The bulk modulus and shear modulus of 7 crystals with the cubic perovskite structure were calculated with LDA in VASP and are gathered in the table that follows. The mean atomic mass in the table is not a calculated result but follows directly from the chemical formula.

| crystal | bulk modulus (GPa) | mean atomic mass (u) | shear modulus (GPa) |
|---|---|---|---|
| SiPbO3 | 236.50 | 56.66 | 140 |
| BaFeO3 | 181.82 | 48.23 | 110 |
| BaTiO3 | 194.69 | 46.64 | 125 |
| SrSnO3 | 174.00 | 50.87 | 99 |
| YAlO3 | 231.32 | 32.78 | 158 |
| PbGeO3 | 197.95 | 65.57 | 123 |
| KZnF3 | 96.70 | 32.29 | 41 |

The shear modulus ranges from 41 GPa for KZnF3 to 158 GPa for YAlO3. The bulk modulus and the shear modulus move largely in step, and a higher shear modulus is found mostly among the crystals whose bulk modulus is higher. Compare SiPbO3 with YAlO3. The former has the higher bulk modulus, 236.50 GPa against 231.32 GPa, but its shear modulus is lower, 140 GPa against 158 GPa.